### Formation energy and band gap computed for crystals that contain oxygen

I calculated the formation energy and band gap of 13 crystals that contain oxygen with PBEsol, using Quantum ESPRESSO 7.5, and the values are collected in the table below. The mean atomic mass is not something I calculated. It follows directly from the formula. I should add that these calculations say nothing about whether every one of these crystals can be made. Some are known only on paper.

```
crystal    structure  formation energy (eV/atom)  mean atomic mass (u)  band gap (eV)
SrHfO3          Pnma                      -3.471                  62.8          4.298
Li2TaNbO6       C2/m                      -2.662                  38.4          3.734
HfSi3O8         C2/m                      -2.876                  32.6          3.428
PbSeO3        P2_1/m                      -1.095                  66.8          2.826
ZrTiPb2O6       I4/m                      -2.465                  64.9          2.061
SnPbCl2O        Pmmn                      -1.197                  82.6          1.594
CdRh2O4       spinel                      -0.875                  54.6          0.734
TaIrO4        P2_1/c                      -1.800                  72.9          0.261
SrTi3O6       P4/mmm                      -2.785                  32.7          0.000
MnAl3O6           R3                      -2.693                  23.2          0.000
SrGe2PbO6      Fm-3m                      -1.884                  53.6          0.000
Hf5CO4          R-3m                      -2.056                  96.8          0.000
Ta2PdO6         Cmmm                      -2.185                  62.7          0.000
```

The 3 crystals that contain hafnium have a mean band gap of 2.575 eV. For the others it is 1.121 eV. I can't find any clear relation between band gap and formation energy in this table.